We calculated the formation energies of 10 crystals of space group P6_3/mmc with PBE, using VASP 6.6.1, and collected the results in the table. The mean atomic mass column needs no calculation of the crystal. The formula fixes it. These calculations say nothing about whether each crystal can actually be made. Some exist only on paper.

```
crystal     formation energy (eV/atom)  mean atomic mass (u)
Ta6In5                            0.20                   151
In2Bi                             0.00                   146
ZrHfNi3Pt3                       -0.79                   129
Sm2NiAsP                         -1.27                    93
Zr2MnNi3                         -0.35                    69
LaNiSnH2                         -0.58                    64
FeHI                              0.28                    61
NaCoO2                           -1.32                    28
Li9Si4                           -0.25                    13
LiBC                             -0.43                    10
```

Sorting by formation energy does not sort the crystals by mean atomic mass in any clear way, so the two seem unrelated in this table. Start with the extremes: the formation energy is highest for FeHI, at 0.28 eV/atom, and lowest for NaCoO2, at -1.32 eV/atom.